Films that contain zinc: calculated ionisation energy and minimum direct gap

The table below lists the ionisation energy and minimum direct gap of 8 films that contain zinc, all calculated with HSE06@PBE in GPAW 26.7.0. Before these calculations, all structures were relaxed with r2SCAN.

```
crystal,crystal structure,film,ionisation energy (eV),minimum direct gap (eV)
ZnCdHgTe3(11-20),P3m1,6.7 Å,5.592,1.9
ZnTe(110),zinc blende,8.7 Å,5.693,2.6
ZnSe(10-10),P6_3mc,3.4 Å,6.486,3.2
MgZnO2(010),Pmc2_1,5.6 Å,6.741,3.8
Zn2CdS3(100),Cmc2_1,17.8 Å,6.951,3.1
Zn2BeS3(11-20),P3m1,5.5 Å,6.986,3.8
ZnS(11-20),wurtzite,3.8 Å,7.164,4.3
ZnSnO3(0001),R-3,9.4 Å,8.188,3.9
```

The minimum direct gap is largest for ZnS(11-20) (4.3 eV) and smallest for ZnCdHgTe3(11-20) (1.9 eV). As a rule, crystals with a higher ionisation energy also tend to have a larger minimum direct gap, though the tendency is not strict. One exception is Zn2CdS3(100): its ionisation energy of 6.951 eV is higher than that of ZnSe(10-10) (6.486 eV), but its minimum direct gap, 3.1 eV, is smaller than the 3.2 eV of ZnSe(10-10).